Data set on crystals of space group P3m1 that contain sulfur, with bulk modulus, longitudinal speed of sound and density

For 14 crystals of space group P3m1 that contain sulfur, bulk modulus, longitudinal speed of sound and density were calculated with PET-MAD-S 1.6 in UPET and are given in the table.

| crystal | bulk modulus (GPa) | longitudinal speed of sound (km/s) | density (g/cm³) |
|---|---|---|---|
| Zn8Se3S5 | 69.3 | 4.934 | 4.60 |
| MgZnCd2S4 | 61.6 | 4.706 | 3.96 |
| MgCu5Se3S3 | 76.3 | 4.576 | 4.79 |
| Zn2HgS3 | 67.1 | 4.250 | 5.48 |
| ZnCdHgS3 | 60.9 | 3.907 | 5.57 |
| Cd6TeSeS4 | 53.3 | 3.803 | 5.10 |
| Zn5CdTe5S | 47.7 | 3.744 | 5.48 |
| Cd8Te4SeS3 | 45.0 | 3.377 | 5.39 |
| Cd2HgTeS2 | 47.4 | 3.360 | 5.96 |
| Cd2HgTe2S | 42.7 | 3.136 | 6.18 |
| Cd3HgTe2SeS | 43.8 | 3.115 | 6.03 |
| Hg6SeS5 | 52.3 | 3.041 | 7.47 |
| Hg2SeS | 49.4 | 2.998 | 7.61 |
| Hg4TeSeS2 | 46.9 | 2.940 | 7.61 |

In most pairs of crystals, the one with the higher bulk modulus also had the higher longitudinal speed of sound. Against this tendency, Hg6SeS5 had a higher bulk modulus than Cd8Te4SeS3 (52.3 GPa and 45.0 GPa) but a lower longitudinal speed of sound (3.041 km/s and 3.377 km/s).